Crystals that contain iridium and their transverse speed of sound, Poisson's ratio and density of states near the Fermi level

So far, 8 crystals that contain iridium have been calculated with LDA in GPAW, and their transverse speed of sound, Poisson's ratio and density of states near the Fermi level are listed in the table.

<table>
<tr><th>crystal</th><th>structure</th><th>transverse speed of sound (km/s)</th><th>Poisson's ratio</th><th>DOS within 0.2 eV of the Fermi level (states/eV per atom)</th></tr>
<tr><td>Hg2Ir</td><td>P4/mmm</td><td>1.9</td><td>0.3250</td><td>0.450</td></tr>
<tr><td>HfIr</td><td>P4/mmm</td><td>1.9</td><td>0.3675</td><td>0.749</td></tr>
<tr><td>CuIr</td><td>P4/mmm</td><td>2.2</td><td>0.3612</td><td>1.448</td></tr>
<tr><td>CuIr</td><td>WC type</td><td>2.5</td><td>0.3403</td><td>1.125</td></tr>
<tr><td>NbIr</td><td>P4/mmm</td><td>2.8</td><td>0.3212</td><td>0.785</td></tr>
<tr><td>VIr</td><td>P4/mmm</td><td>3.0</td><td>0.3048</td><td>1.057</td></tr>
<tr><td>Al2CoIr</td><td>P4/mmm</td><td>3.5</td><td>0.2689</td><td>0.355</td></tr>
<tr><td>NbRhIr2</td><td>P4/mmm</td><td>3.5</td><td>0.2443</td><td>0.415</td></tr>
</table>

Among these crystals, HfIr has the highest Poisson's ratio (0.3675) and NbRhIr2 the lowest (0.2443). As a rule, a higher Poisson's ratio goes along with a lower transverse speed of sound in this table. The trend does not hold for CuIr (P4/mmm) and Hg2Ir. Although CuIr (P4/mmm) has the higher Poisson's ratio (0.3612 against 0.3250), its transverse speed of sound is higher: 2.2 km/s against 1.9 km/s.